## The minimum direct gaps of crystals of two elements

Here the calculated minimum direct gaps are shown for 10 crystals of two elements. The values come from PBE calculations carried out in SIESTA. Before these calculations, the structures had been relaxed with a different method, LDA. The mean atomic mass in the table is not a result of the calculations. It follows directly from the chemical formula.

| crystal | mean atomic mass (u) | minimum direct gap (eV) |
|---|---|---|
| RuSi (P2_13) | 64.6 | 0.34 |
| K3P (P6_3/mmc) | 37.1 | 0.56 |
| Si3Ge (P3m1) | 39.2 | 0.78 |
| Nb2O5 (I4/mmm) | 38.0 | 0.94 |
| ZnTe (zinc blende) | 96.5 | 1.77 |
| Ta2O5 (Pmm2) | 63.1 | 2.64 |
| SiC (P6_3mc) | 20.0 | 3.37 |
| SiC (zinc blende) | 20.0 | 4.58 |
| SiO2 (P4_12_12) | 20.0 | 5.89 |
| SiO2 (I-4) | 20.0 | 6.23 |

The two ends of the minimum direct gap column are SiO2 (I-4), whose value of 6.23 eV is the largest, and RuSi, whose value of 0.34 eV is the smallest. In this table, a larger minimum direct gap mostly goes along with a lower mean atomic mass. One exception is ZnTe compared with K3P: its minimum direct gap is larger, 1.77 eV against 0.56 eV, but its mean atomic mass of 96.5 u is higher than the 37.1 u of K3P. Taken together, the 6 crystals in the table that contain silicon have a mean minimum direct gap of 3.53 eV. For the other crystals, the mean is 1.48 eV.